# Computed lattice parameter a, lattice thermal conductivity at 300 K and formation energy, crystals of space group P-4m2

Below are 11 crystals of space group P-4m2 with their lattice parameter a, lattice thermal conductivity at 300 K and formation energy, all calculated with PET-MAD-S 1.6 using UPET 0.3.1.

| crystal | a (Å) | lattice thermal conductivity at 300 K (W/(m K)) | formation energy (eV/atom) |
|---|---|---|---|
| InBN2 | 2.93 | 31 | -0.088 |
| GaBP2 | 3.48 | 95 | -0.287 |
| In4AsP3 | 4.21 | 36 | -0.373 |
| CdHgS2 | 4.19 | 1 | -0.525 |
| Cd4Te3Se | 4.56 | 4 | -0.619 |
| Zn4Te3Se | 4.24 | 15 | -0.650 |
| Cd2SeS | 4.25 | 9 | -0.791 |
| ScInN2 | 3.51 | 63 | -0.982 |
| Mg4Te3Se | 4.47 | 12 | -1.168 |
| ScGaN2 | 3.32 | 65 | -1.204 |
| ScAlN2 | 3.26 | 90 | -1.657 |

As a tendency, the lattice thermal conductivity at 300 K is lower where the lattice parameter a is larger. The tendency does not hold for GaBP2 against InBN2. With a lattice parameter a of 3.48 Å against 2.93 Å, GaBP2 still has a lattice thermal conductivity at 300 K of 95 W/(m K), which is higher than the 31 W/(m K) of InBN2. The highest lattice thermal conductivity at 300 K belongs to GaBP2, at 95 W/(m K), and the lowest lattice thermal conductivity at 300 K to CdHgS2, at 1 W/(m K). The mean lattice thermal conductivity at 300 K is 73 W/(m K) among the 3 crystals that contain scandium and 25 W/(m K) among the rest. Across ScAlN2 90 W/(m K), ScGaN2 65 W/(m K), ScInN2 63 W/(m K), where one element moves down its group, the lattice thermal conductivity at 300 K drops step by step.